We calculate maximum gap near the Fermi level, substitution energy, change in volume per atom and distance to the site's neighbours for 8 oxygen-doped crystals with PBEsol, running VASP, and list the results below.

```json
[
  {"crystal": "Zn4Si3GeN8", "crystal structure": "P1", "defect": "O-doped, cell of 32 atoms", "max. gap near the Fermi level (eV)": 2.7, "substitution energy (eV)": -0.1, "change in volume (%)": 1.6, "mean distance to neighbours (Å)": 1.75},
  {"crystal": "Si3Sn3N8", "crystal structure": "P-6", "defect": "O-doped, cell of 28 atoms", "max. gap near the Fermi level (eV)": 1.0, "substitution energy (eV)": -0.9, "change in volume (%)": 1.1, "mean distance to neighbours (Å)": 1.81},
  {"crystal": "Al5GaN6", "crystal structure": "P31m", "defect": "O-doped, cell of 36 atoms", "max. gap near the Fermi level (eV)": 2.9, "substitution energy (eV)": -0.3, "change in volume (%)": 1.0, "mean distance to neighbours (Å)": 2.02},
  {"crystal": "Ga4As2PN", "crystal structure": "I-4", "defect": "O-doped, cell of 32 atoms", "max. gap near the Fermi level (eV)": 0.2, "substitution energy (eV)": -1.4, "change in volume (%)": 1.0, "mean distance to neighbours (Å)": 2.08},
  {"crystal": "BN", "crystal structure": "wurtzite", "defect": "O-doped, −0.75% biaxial strain in the (0001) plane, cell of 36 atoms", "max. gap near the Fermi level (eV)": 4.8, "substitution energy (eV)": 3.1, "change in volume (%)": 0.3, "mean distance to neighbours (Å)": 1.65},
  {"crystal": "Sc3InN4", "crystal structure": "Pmmm", "defect": "O-doped, cell of 32 atoms", "max. gap near the Fermi level (eV)": 0.5, "substitution energy (eV)": -2.9, "change in volume (%)": -0.2, "mean distance to neighbours (Å)": 2.34},
  {"crystal": "Sr2NCl", "crystal structure": "R-3m", "defect": "O-doped, +1% biaxial strain in the (0001) plane, cell of 28 atoms", "max. gap near the Fermi level (eV)": 1.7, "substitution energy (eV)": -3.0, "change in volume (%)": -1.0, "mean distance to neighbours (Å)": 2.64},
  {"crystal": "BaSrI2F2", "crystal structure": "P2_1/m", "defect": "O-doped, cell of 24 atoms", "max. gap near the Fermi level (eV)": 2.9, "substitution energy (eV)": 3.8, "change in volume (%)": -1.0, "mean distance to neighbours (Å)": 2.65}
]
```

The change in volume per atom and the distance to the site's neighbours tend to move in opposite directions: a larger change in volume per atom usually comes with a smaller distance to the site's neighbours. Not every pair follows the pattern. For O-doped Si3Sn3N8 and O-doped BN, the changes in volume per atom are 1.1 % and 0.3 %, so O-doped Si3Sn3N8 has the larger change in volume per atom, yet the distances to the site's neighbours are 1.81 Å and 1.65 Å, and the distance to the site's neighbours of O-doped Si3Sn3N8 is the larger one.

The energies listed are for neutral defects, where atoms move to or from the pure elements.